The unnamed code was used to compute the density, band gap and formation energy of 7 crystals of space group Cm with r2SCAN+rVV10. The table collects the results. Unlike the other values, the mean atomic mass is fixed by the formula alone.

| crystal | density (g/cm³) | band gap (eV) | formation energy (eV/atom) | mean atomic mass (u) |
|---|---|---|---|---|
| Y2SiGeO7 | 4.4 | 5.08 | -3.21 | 35.50 |
| Sc4Te2SeS3 | 4.2 | 0.49 | -1.87 | 61.02 |
| Ta2PtP3F3 | 8.1 | 0.56 | -1.33 | 78.54 |
| Ta2PdP3F3 | 7.1 | 0.35 | -1.29 | 68.69 |
| Ta2NiP3F3 | 6.5 | 0.24 | -1.26 | 63.39 |
| Ta2CuP3F3 | 6.5 | 0.00 | -1.19 | 63.93 |
| Ge7SnSe8 | 5.4 | 1.01 | -0.24 | 78.68 |

At the top for formation energy stands Ge7SnSe8, with -0.24 eV/atom. At the bottom stands Y2SiGeO7, with -3.21 eV/atom. There is a clear trend. A higher formation energy tends to come with a higher mean atomic mass. A few crystals may break it. Ta2NiP3F3 and Ta2PtP3F3 go against the trend. The formation energy is -1.26 eV/atom for Ta2NiP3F3 and -1.33 eV/atom for Ta2PtP3F3. But the mean atomic mass is 63.39 u for Ta2NiP3F3 and 78.54 u for Ta2PtP3F3, so it is lower for Ta2NiP3F3. The series Ta2NiP3F3 -1.26 eV/atom, Ta2PdP3F3 -1.29 eV/atom, Ta2PtP3F3 -1.33 eV/atom swaps one element for the next one down its group. The formation energy decreases at each step.